Calculated shear modulus and volume per atom for crystals of two elements

The table below lists the shear modulus and volume per atom of 8 crystals of two elements, all calculated with PET-OMat-S in UPET 0.3.1.

```
crystal   structure  shear modulus (GPa)  volume per atom (Å³)
WB4            Immm                  197                  8.59
Mn3Si    Cu3Au type                   68                 11.66
ZrTe      NiAs type                   61                 24.05
Nb3Al5       P4/mmm                   60                 16.59
NiAg           R-3m                   50                 14.21
InW3          Fm-3m                   37                 17.16
ThAl           Cmcm                   26                 26.77
In3Au7           C2                   12                 19.43
```

The volume per atom ranges from 8.59 Å³ for WB4 up to 26.77 Å³ for ThAl. There is a tendency for a higher shear modulus to go with a smaller volume per atom. It is a tendency, not a strict rule. Compare ZrTe with NiAg: the shear modulus is 61 GPa for ZrTe and 50 GPa for NiAg, so ZrTe has the higher shear modulus. Even so, its volume per atom of 24.05 Å³ is larger than the 14.21 Å³ of NiAg. With a shear modulus of 61 GPa, ZrTe is very close to Nb3Al5 at 60 GPa. Even so, the volume per atom of ZrTe is 24.05 Å³, clearly apart from the 16.59 Å³ of Nb3Al5.